Here we collect 7 crystals of space group Fm-3m and their mean nearest-neighbour distance and degree of spin polarisation near the Fermi level. Every value was calculated with LDA, using the unnamed code.

```
crystal,mean nearest-neighbour distance (Å),degree of spin polarisation (%)
AlFe3,2.415,10.7
La2TiVO6,2.073,19.5
CoPt7,2.725,32.0
Y2MnRuO6,2.008,35.4
BaLaFe2O6,2.059,51.8
La2CoRuO6,2.057,51.9
La2TiMnO6,2.045,96.9
```

The largest mean nearest-neighbour distance in the table belongs to CoPt7 (2.725 Å), the smallest mean nearest-neighbour distance to Y2MnRuO6 (2.008 Å). On the whole, the mean nearest-neighbour distance and the degree of spin polarisation near the Fermi level move in opposite directions: a larger mean nearest-neighbour distance tends to come with a lower degree of spin polarisation near the Fermi level. La2CoRuO6 and Y2MnRuO6 go the other way. Although the mean nearest-neighbour distance of La2CoRuO6 (2.057 Å) is larger than that of Y2MnRuO6 (2.008 Å), the degree of spin polarisation near the Fermi level of La2CoRuO6 (51.9 %) is higher than that of Y2MnRuO6 (35.4 %). Calculations like these don't tell us whether all of these crystals can actually be made, and some of them exist only on paper.